### Calculated values of ionisation energy, surface energy and minimum direct gap for films that contain tellurium

For 10 films that contain tellurium, the ionisation energy, surface energy and minimum direct gap were calculated with r2SCAN using GPAW, and the results are given in the table.

```
crystal          crystal structure    film  ionisation energy (eV)  surface energy (J/m²)  minimum direct gap (eV)
Sn3Te2Se(11-20)              P-3m1   8.7 Å                    4.69                  0.207                    0.901
Ge2BiSbTe5(010)                 Cm   9.1 Å                    4.71                  0.200                    0.203
RbInTe2(101)                I4/mcm   8.5 Å                    4.86                  0.323                    1.869
Cu2GeTeS2(100)                Imm2   3.9 Å                    4.90                  0.330                    0.664
HgTe(10-10)               wurtzite  15.9 Å                    5.10                  0.128                    0.486
Hg2TeSe(11-20)                 R3m   9.1 Å                    5.33                  0.135                    0.935
CdHg2Te3(11-20)               P3m1   4.6 Å                    5.35                  0.160                    1.806
ZnHgTeSe(11-20)               P3m1  10.8 Å                    5.57                  0.209                    1.192
ZnTe(110)              zinc blende   4.4 Å                    5.62                  0.262                    2.755
ZnCdTeSe(11-20)                R3m   6.5 Å                    5.68                  0.360                    1.948
```

Values of the ionisation energy range from 4.69 eV for Sn3Te2Se(11-20) to 5.68 eV for ZnCdTeSe(11-20). A broad positive relation between minimum direct gap and ionisation energy is seen: the crystals with a larger minimum direct gap mostly show a higher ionisation energy. An exception to this tendency is provided by RbInTe2(101) and Hg2TeSe(11-20): RbInTe2(101) has the larger minimum direct gap of the two (1.869 eV against 0.935 eV), yet its ionisation energy (4.86 eV) is lower than that of Hg2TeSe(11-20) (5.33 eV). A mean ionisation energy of 5.62 eV is obtained for the 3 crystals that contain zinc, and one of 4.99 eV for the rest.